**Crystals of space group P-6m2 that contain chlorine: band gap and mean nearest-neighbour distance**

This table contains band gap and mean nearest-neighbour distance of 7 crystals of space group P-6m2 that contain chlorine. The values come from PBE calculations run in Quantum ESPRESSO.

```
crystal       band gap (eV)  mean nearest-neighbour distance (Å)
Ti2NCl                0.000                                2.270
Cs3BrCl2              4.372                                3.569
K2NCl                 0.000                                2.639
CaCdAsCl              0.000                                2.725
Li2NCl                0.000                                2.134
KPb2PCl2              0.434                                3.047
Cs2Zn2Br3Cl3          3.511                                2.805
```

The largest mean nearest-neighbour distance in the table belongs to Cs3BrCl2 (3.569 Å), the smallest to Li2NCl (2.134 Å). Crystals with a larger mean nearest-neighbour distance tend to have a larger band gap as well. Compared with Cs2Zn2Br3Cl3, KPb2PCl2 has a larger mean nearest-neighbour distance (3.047 Å against 2.805 Å) but a smaller band gap (0.434 eV against 3.511 eV), contrary to the tendency.